**Point defects in crystals that contain oxygen: maximum shift of a host atom and outward shift of the neighbours**

Here we look at 10 point defects in crystals that contain oxygen. For each of them the table gives the maximum shift of a host atom and outward shift of the neighbours, calculated with PBE in Quantum ESPRESSO.

```
crystal    crystal structure                                                                               defect  max. shift of a host atom (Å)  mean outward shift of neighbours (Å)
SiO2                      C2                                            O vacancy (site 7 of 8), cell of 23 atoms                          0.389                                −0.209
ZrHfO4                 P-4m2  O vacancy (next to 2 Zr), +2.4% biaxial strain in the (001) plane, cell of 23 atoms                          0.086                                −0.041
LiCuO                   Cmme                                                  Li-on-Cu antisite, cell of 24 atoms                          0.203                                −0.021
SrTiO3      cubic perovskite                                                          O vacancy, cell of 39 atoms                          0.094                                 0.071
Ca2Pt3O8                R-3m                                                         Ca vacancy, cell of 25 atoms                          0.157                                 0.102
NbSbO5                    Cc                                  O vacancy (next to 1 Nb and 2 Sb), cell of 27 atoms                          0.415                                 0.106
AlInCu2O4               R-3m                                                  Cu-on-Al antisite, cell of 32 atoms                          0.124                                 0.119
Bi2SeO2               I4/mmm                                                         Bi vacancy, cell of 24 atoms                          0.175                                 0.173
MgZnO2                  R-3m               Mg vacancy, −1.6% biaxial strain in the (0001) plane, cell of 27 atoms                          0.183                                 0.179
GaIn3O6                   R3                                           In vacancy (site 2 of 3), cell of 39 atoms                          0.371                                 0.182
```

Among the crystals in the table, the O vacancy in NbSbO5 has the largest maximum shift of a host atom (0.415 Å), and the O vacancy in ZrHfO4 has the smallest maximum shift of a host atom (0.086 Å). If we compare the outward shift of the neighbours with the maximum shift of a host atom, no clear pattern appears in this set of crystals. The outward shift of the neighbours is almost the same for the Mg vacancy in MgZnO2 and the In vacancy in GaIn3O6, at 0.179 Å and 0.182 Å. Their maximum shifts of a host atom, 0.183 Å and 0.371 Å, differ clearly.